Crystals that contain bismuth: bulk modulus and shear modulus

Below are the bulk modulus and shear modulus of 7 crystals that contain bismuth. The calculations used PBEsol as implemented in VASP.

```
crystal     structure  bulk modulus (GPa)  shear modulus (GPa)
Na6BiSb         P-6m2                19.3                   12
KMgBi          P4/nmm                21.7                   14
Bi4Te3           R-3m                40.9                   23
Al2GaBiAs2      I-4m2                59.2                   32
Sc2BiSb        P4/mmm                67.9                   34
Sc3BBi          Pm-3m                84.6                   66
LuAl2BiO6       Fm-3m               213.0                  136
```

Every crystal holds the same rank in bulk modulus as in shear modulus. The bulk modulus ranges from 19.3 GPa for Na6BiSb to 213.0 GPa for LuAl2BiO6.